We calculated the mean nearest-neighbour distance, elastic constant C33, bulk modulus and longitudinal speed of sound of 11 crystals that contain nitrogen with MACE-MPA-0. The calculations used MACE. The table gives the results.

```
crystal            mean nearest-neighbour distance (Å)  C33 (GPa)  bulk modulus (GPa)  longitudinal speed of sound (km/s)
Sc4GaN5 (I4/m)                                    2.21     353.60                 196                                 8.8
Na3LiNb4N8 (R-3m)                                 2.22     207.54                 131                                 6.9
ZrHfTi2N4 (P4mm)                                  2.12     469.06                 260                                 7.4
HfTiCN (P3m1)                                     2.21     490.85                 231                                 6.6
Sc2AlInN4 (P-4m2)                                 2.05     135.75                 138                                 6.8
AlGa2N3 (P3m1)                                    1.94     369.30                 162                                 7.6
YAlInN3 (P3m1)                                    2.24     310.73                 166                                 6.4
CrWN (P4/nmm)                                     2.00     233.30                 236                                 5.1
Nb3CrMoN5 (P3m1)                                  2.18     722.64                 341                                 8.1
MoN (NiAs type)                                   2.17     458.58                 359                                 7.0
TiNb2N3 (P-6m2)                                   2.20     719.86                 347                                 8.6
```

The mean nearest-neighbour distance does not follow the bulk modulus in any clear way here. For mean nearest-neighbour distance, YAlInN3 stands at the top with 2.24 Å. AlGa2N3 stands at the bottom with 1.94 Å.